Calculated substitution energy and distance to the site's neighbours of nitrogen-doped crystals

The substitution energy and distance to the site's neighbours of 7 nitrogen-doped crystals were computed at the SevenNet-l3i5 level with SevenNet 0.13.0. The table below gives the results.

| crystal | crystal structure | defect | substitution energy (eV) | mean distance to neighbours (Å) |
|---|---|---|---|---|
| SrRuO3 | Imma | N-doped, cell of 30 atoms | 2.901 | 1.87 |
| CsOs2O6 | Fd-3m | N-doped, cell of 36 atoms | 2.409 | 1.79 |
| Mg3ZnO4 | P2_1/m | N-doped, cell of 32 atoms | 4.509 | 2.11 |
| La3YO6 | P3m1 | N-doped, cell of 30 atoms | 5.296 | 2.41 |
| CaPd3O4 | Pm-3n | N-doped, cell of 32 atoms | 2.675 | 1.97 |
| ZrHfTi2O8 | Pmm2 | N-doped, cell of 24 atoms | 5.401 | 2.08 |
| PtS | P4_2/mmc | N-doped, −1% biaxial strain in the (001) plane, cell of 32 atoms | 3.256 | 2.11 |

The largest distance to the site's neighbours in the table belonged to N-doped La3YO6 (2.41 Å), the smallest to N-doped CsOs2O6 (1.79 Å). The substitution energy mostly rose with the distance to the site's neighbours across the table. Against this, N-doped Mg3ZnO4 had a larger distance to the site's neighbours than N-doped ZrHfTi2O8 (2.11 Å and 2.08 Å), while its substitution energy was lower (4.509 eV and 5.401 eV).